# Formation energy, effective electron mass and lattice parameter a of crystals of space group P2 that contain oxygen: calculated values

For 9 crystals of space group P2 that contain oxygen, the formation energy, effective electron mass and lattice parameter a given here were obtained from calculations with r2SCAN, performed in VASP.

```
crystal    formation energy (eV/atom)  electron mass (mₑ)  a (Å)
Y2TaNbO8                      -3.5617                 3.8  5.115
La2TaNbO8                     -3.5237                 2.4  5.310
Sc2TaNbO8                     -3.4610                 2.0  4.821
HfSiO4                        -3.2791                 0.6  5.694
ScTa2InO8                     -3.0799                 1.4  4.836
ZrHfSn2O8                     -2.8419                 0.4  4.882
TaAl2SbO8                     -2.8055                 0.8  4.519
Nb2GaInO8                     -2.5703                 1.4  4.725
Si3SnO8                       -2.5314                 0.4  4.262
```

The values of the lattice parameter a span the interval between 4.262 Å, found for Si3SnO8, and 5.694 Å, found for HfSiO4. In general, the formation energy tends to be lower where the lattice parameter a is larger. One deviation concerns HfSiO4 and Y2TaNbO8. The lattice parameter a is larger for HfSiO4, at 5.694 Å against 5.115 Å, but the formation energy of HfSiO4, -3.2791 eV/atom, is higher than that of Y2TaNbO8, -3.5617 eV/atom. Descending one group of the periodic table in a single element gives the series Sc2TaNbO8 4.821 Å, Y2TaNbO8 5.115 Å, La2TaNbO8 5.310 Å, along which the lattice parameter a increases throughout.